# Computed band gap, formation energy, mean nearest-neighbour distance and extinction coefficient at 193 nm across a set of crystals that contain cadmium

For each of 17 crystals that contain cadmium, the following table gives the band gap, formation energy, mean nearest-neighbour distance and extinction coefficient at 193 nm as calculated with r2SCAN in VASP.

| crystal | structure | band gap (eV) | formation energy (eV/atom) | mean nearest-neighbour distance (Å) | extinction coefficient at 193 nm |
|---|---|---|---|---|---|
| RbCdF3 | cubic perovskite | 3.90 | −2.715 | 2.3973 | 0.2 |
| KCdF3 | cubic perovskite | 3.79 | −2.680 | 2.3815 | 0.3 |
| ZnGa2In2CdO8 | Pm | 1.41 | −1.825 | 2.0086 | 0.6 |
| GaCd2AgO4 | Aem2 | 0.00 | −1.240 | 1.9942 | 0.6 |
| CdCu2SiSe4 | I-42m | 0.75 | −0.476 | 2.3778 | 1.8 |
| Cd3Te2Se | I4/mmm | 0.00 | −0.458 | 2.8916 | 1.6 |
| CdCu2SnSe4 | I-42m | 0.00 | −0.453 | 2.4726 | 1.9 |
| CdCu2GeSe4 | I-42m | 0.15 | −0.420 | 2.4403 | 1.8 |
| CdHgSn2Se2 | Pccm | 0.00 | −0.236 | 2.8471 | 1.6 |
| CdHgSn2Se2 | Pmma | 0.00 | −0.235 | 2.8436 | 1.6 |
| CdCu2SiTe4 | Aem2 | 0.51 | −0.211 | 2.5949 | 2.1 |
| CdSnSe | Cmme | 0.00 | −0.204 | 2.8673 | 1.6 |
| CdSiAs2 | I-42d | 1.08 | −0.204 | 2.4366 | 2.4 |
| CdSiP2 | P-4m2 | 0.74 | −0.177 | 2.3476 | 2.8 |
| CdGeP2 | P-4m2 | 0.00 | −0.083 | 2.4097 | 2.7 |
| CdPbP2 | P-4m2 | 0.00 | 0.028 | 2.5825 | 2.3 |
| Mg3Cd5Si4 | P-43m | 0.00 | 0.037 | 2.7464 | 2.1 |

Crystals with a higher formation energy tend to have a higher extinction coefficient at 193 nm as well. This does not hold for CdSnSe compared with CdCu2SnSe4. With a higher formation energy, −0.204 eV/atom versus −0.453 eV/atom, CdSnSe nonetheless has a lower extinction coefficient at 193 nm, 1.6 versus 1.9. At the upper end of the range of extinction coefficient at 193 nm lies CdSiP2 with 2.8, and at the lower end RbCdF3 with 0.2.